The table below contains 11 crystals with the half-Heusler structure. For each of them it gives the Poisson's ratio and elastic constant C12, which were calculated with PBEsol using VASP.

```
crystal  Poisson's ratio  C12 (GPa)
YPtP              0.4170         98
VOsSb             0.3726        156
TaRuAs            0.3488        173
TiRhAs            0.3448        145
HfRhAs            0.3385        139
TiPtSi            0.3199        147
MnCoSb            0.3093         97
HfInAu            0.3014         97
BaSrSn            0.2882         13
GdNiBi            0.2533         41
LiAlC             0.1150         17
```

The highest Poisson's ratio in the table belongs to YPtP, at 0.4170. The lowest belongs to LiAlC, at 0.1150. Crystals with a higher elastic constant C12 mostly have a higher Poisson's ratio as well, though not in every case. Compare TiPtSi with YPtP. Although TiPtSi has the higher elastic constant C12 (147 GPa, against 98 GPa for YPtP), its Poisson's ratio of 0.3199 is lower than the 0.4170 of YPtP.